# Calculated mean nearest-neighbour distance, surface energy and density of states near the Fermi level of films with (110) faces

For 10 films with (110) faces, the table gives the mean nearest-neighbour distance, surface energy and density of states near the Fermi level as we calculate them with LDA, using the unnamed plane-wave code.

| crystal | crystal structure | film | mean nearest-neighbour distance (Å) | surface energy (J/m²) | DOS within 0.2 eV of the Fermi level (states/eV per atom) |
|---|---|---|---|---|---|
| Au(110) | fcc | 5.7 Å | 2.737 | 1.4 | 0.3 |
| Ti2Ag(110) | I4/mmm | 12.1 Å | 2.731 | 2.2 | 1.3 |
| Co2Ni2Pd(110) | I4mm | 3.5 Å | 2.321 | 2.6 | 1.3 |
| Pt2SiGe(110) | Pmc2_1 | 9.3 Å | 2.422 | 1.2 | 0.3 |
| ThS(110) | rock salt | 10.0 Å | 2.780 | 1.6 | 1.0 |
| NiSiAs(110) | half-Heusler | 3.9 Å | 2.276 | 1.0 | 0.7 |
| MnZnS2(110) | P4/mmm | 4.9 Å | 2.399 | 0.5 | 0.3 |
| FeSi(110) | CsCl type | 13.5 Å | 2.309 | 2.1 | 0.4 |
| Al2CoNi(110) | P4/mmm | 9.9 Å | 2.392 | 2.1 | 0.6 |
| NiPtSi2(110) | Pmc2_1 | 8.8 Å | 2.278 | 1.7 | 0.4 |

We split the table into the 4 crystals that contain silicon and the others. The mean density of states near the Fermi level is 0.5 states/eV per atom for the first group and 0.8 states/eV per atom for the second. Crystals with a higher density of states near the Fermi level mostly have a higher surface energy as well. ThS(110) and FeSi(110) go against this tendency: ThS(110) has the higher density of states near the Fermi level (1.0 states/eV per atom against 0.4 states/eV per atom), yet its surface energy is lower, 1.6 J/m² against 2.1 J/m².